For 13 films with (100) faces the table gives mean nearest-neighbour distance and surface energy, each value calculated at the SevenNet-l3i5+D3(BJ) level with SevenNet.

\begin{tabular}{lrrrr}
\hline
crystal & crystal structure & film & mean nearest-neighbour distance (Å) & surface energy (J/m²) \\
\hline
RbAuO2(100) & Cmcm & 4.7 Å & 2.208 & 0.276 \\
SiGeO4(100) & P2\_1 & 4.3 Å & 1.659 & 0.556 \\
Na3Ag2Cl5(100) & C2/m & 5.7 Å & 2.524 & 0.575 \\
Sr3SiO(100) & Pnma & 3.5 Å & 2.598 & 0.685 \\
Ga2O3(100) & C2/m & 17.9 Å & 1.877 & 0.723 \\
Sr2Ca2BiSbO(100) & I4mm & 9.5 Å & 2.763 & 0.836 \\
BaTa2O6(100) & Pbam & 12.2 Å & 2.015 & 0.981 \\
ScTaO4(100) & I-4m2 & 7.8 Å & 1.951 & 1.010 \\
LiBeP(100) & P4/nmm & 3.6 Å & 2.209 & 1.024 \\
ZrO2(100) & P4\_2/nmc & 3.6 Å & 2.020 & 1.135 \\
GeSnO4(100) & P-42\_1m & 7.0 Å & 1.907 & 1.201 \\
YSc2In3N6(100) & C2/m & 7.0 Å & 2.269 & 1.348 \\
YSc2In2N5(100) & C2/m & 14.0 Å & 2.211 & 2.059 \\
\hline
\end{tabular}

As far as this table goes, the surface energy and the mean nearest-neighbour distance have no clear connection. The 3 crystals that contain scandium have a mean surface energy of 1.472 J/m², while the others average 0.799 J/m². If you run down the column, YSc2In2N5(100) has the highest surface energy at 2.059 J/m², and RbAuO2(100) has the lowest at 0.276 J/m².